**Computed bulk modulus, lattice parameter b and Young's modulus of selected crystals of space group P2/m that contain phosphorus**

We calculated the bulk modulus, lattice parameter b and Young's modulus of 6 crystals of space group P2/m that contain phosphorus with MACE-MPA-0, using MACE. The results are collected in the table.

| crystal | bulk modulus (GPa) | b (Å) | Young's modulus (GPa) |
|---|---|---|---|
| TaNb7P8 | 116.54 | 3.4479 | 152.08 |
| Li5PCl2 | 27.31 | 4.1141 | 26.02 |
| Y2Sc2AlInP6 | 88.57 | 3.8695 | 92.48 |
| MnRhP4 | 173.24 | 2.8629 | 270.46 |
| Y4PClO4 | 94.05 | 3.8455 | 132.51 |
| CaEuMn4P4 | 71.07 | 3.8069 | 111.24 |

On the whole, a higher Young's modulus goes together with a smaller lattice parameter b in this table. One exception is Y4PClO4. Its Young's modulus is higher than that of CaEuMn4P4 (132.51 GPa against 111.24 GPa), and still its lattice parameter b, at 3.8455 Å, is larger than that of CaEuMn4P4, at 3.8069 Å.